# Results for crystals of space group Pmm2 that contain tantalum: density of states near the Fermi level and Fermi velocity

We calculated the density of states near the Fermi level and Fermi velocity of 9 crystals of space group Pmm2 that contain tantalum with PBE, using GPAW 26.7.0. The results are collected in the table. Before these calculations, all structures had already been relaxed with PBEsol. The column for mean atomic mass came from the formula alone, not from the calculations.

\begin{tabular}{lrrr}
\hline
crystal & DOS within 0.2 eV of the Fermi level (states/eV per atom) & mean Fermi velocity (×10⁵ m/s) & mean atomic mass (u) \\
\hline
TaVCN & 0.72 & 2.635 & 64 \\
Mg2ScTa & 0.97 & 2.874 & 69 \\
Ta3Zn & 0.90 & 2.966 & 152 \\
ScTaGa2 & 0.70 & 3.097 & 91 \\
TaWC2 & 0.61 & 3.660 & 97 \\
TaNbCN & 0.53 & 3.692 & 75 \\
ScTaAlGa & 0.63 & 3.923 & 81 \\
TiTaSi2 & 0.55 & 4.938 & 71 \\
TaWN2 & 0.39 & 5.142 & 98 \\
\hline
\end{tabular}

As a tendency, a higher density of states near the Fermi level went with a lower Fermi velocity in this table. An exception to this was found in Mg2ScTa compared with TaVCN: 0.97 states/eV per atom against 0.72 states/eV per atom for the density of states near the Fermi level, which is higher for Mg2ScTa, but 2.874 ×10⁵ m/s against 2.635 ×10⁵ m/s for the Fermi velocity, which is higher for Mg2ScTa.